# Zinc vacancies: maximum atomic spin moment and maximum gap near the Fermi level

Below are the maximum atomic spin moment and maximum gap near the Fermi level of 9 zinc vacancies, each obtained from an LDA calculation in SIESTA. All structures had been relaxed with PBE prior to the calculations.

| crystal | crystal structure | defect | max. spin moment of an atom (μB) | max. gap near the Fermi level (eV) |
|---|---|---|---|---|
| Mg4ZnO5 | R-3m | Zn vacancy, cell of 39 atoms | 0.252 | 3.49 |
| MgZnO2 | P3m1 | Zn vacancy, cell of 35 atoms | 0.332 | 1.97 |
| MgZn3O4 | P-43m | Zn vacancy, cell of 31 atoms | 0.299 | 1.49 |
| MgZn4O5 | Cm | Zn vacancy (site 3 of 4), cell of 29 atoms | 0.312 | 1.39 |
| ZnSnO3 | R-3 | Zn vacancy, cell of 39 atoms | 0.205 | 1.37 |
| Zn4TeSeS2 | Pm | Zn vacancy (site 2 of 4), cell of 31 atoms | 0.001 | 1.28 |
| ZnTe | I-4m2 | Zn vacancy, −1% biaxial strain in the (001) plane, cell of 31 atoms | 0.000 | 1.09 |
| Mg2ZnCdO4 | Cm | Zn vacancy (site 1 of 2), cell of 31 atoms | 0.512 | 1.05 |
| MgZn3Cd2O6 | C222 | Zn vacancy (site 2 of 2), cell of 23 atoms | 0.410 | 0.60 |

The maximum atomic spin moment and the maximum gap near the Fermi level show no consistent connection here. Of all entries, the Zn vacancy in Mg4ZnO5 shows the largest maximum gap near the Fermi level (3.49 eV) and the Zn vacancy in MgZn3Cd2O6 the smallest maximum gap near the Fermi level (0.60 eV).